Results for films that contain zinc: work function, surface energy and band gap

Each of the 7 films that contain zinc in the table was calculated with PBEsol in GPAW 26.7.0, and the table gives the resulting work function, surface energy and band gap.

```
crystal,crystal structure,film,work function (eV),surface energy (J/m²),band gap (eV)
LiZn(110),CsCl type,8.6 Å,3.3,0.65,0.00
TiZn(110),CsCl type,13.1 Å,4.6,2.12,0.00
Zr2ZnNiGe2(010),Immm,7.7 Å,4.2,2.10,0.00
CeZnSbO(100),P4/nmm,8.2 Å,2.8,0.81,0.00
TiZn3(111),Cu3Au type,13.4 Å,4.0,1.62,0.00
Li2ZnGe(110),F-43m,8.6 Å,3.4,0.73,0.00
ZnNiSn2(10-10),P-3m1,14.4 Å,4.4,0.97,0.00
```

As a rule, though not without exceptions, the work function is larger for crystals whose surface energy is higher. A departure from this pattern is seen for Zr2ZnNiGe2(010) and ZnNiSn2(10-10). Their surface energies are 2.10 J/m² and 0.97 J/m², so Zr2ZnNiGe2(010) has the higher surface energy, but the work functions are 4.2 eV and 4.4 eV, so the work function of Zr2ZnNiGe2(010) is smaller.